We report the change in volume per atom and density of states near the Fermi level of 13 point defects in crystals that contain platinum, calculated at the r2SCAN level with VASP 6.6.1.

```
crystal	crystal structure	defect	change in volume (%)	DOS within 0.4 eV of the Fermi level (states/eV per atom)
In2Pt8As	P4/mmm	6.25% Ag	0.5	0.34
PtSn	NiAs type	12.5% Ag	1.3	0.37
Pt7Sb	Fm-3m	25% In	-0.2	0.95
PaPt3	P6_3/mmc	Hf-doped, cell of 24 atoms	-1.8	0.45
PtIr	R-3m	Au-doped, cell of 32 atoms	0.4	1.24
AgPtRu2	P3m1	5.56% Au	0.7	0.72
AlCuPt2	P4/mmm	25% Si	-0.3	0.22
Pt	fcc	Ag-doped, cell of 27 atoms	0.3	1.40
LaInPt	P-62m	16.7% Pb	0.7	0.60
Al2Pt	antifluorite	Cd-doped, cell of 24 atoms	1.7	0.37
Ti2Ga2PtRh	P-6m2	16.7% Nb	0.7	0.55
NiPt3Si4	Pm	25% As	4.2	0.31
PtIrSiGe	Pm	25% Zn, −1.5% biaxial strain in the (001) plane	-0.3	0.26
```

The change in volume per atom does not follow the density of states near the Fermi level in any obvious way here.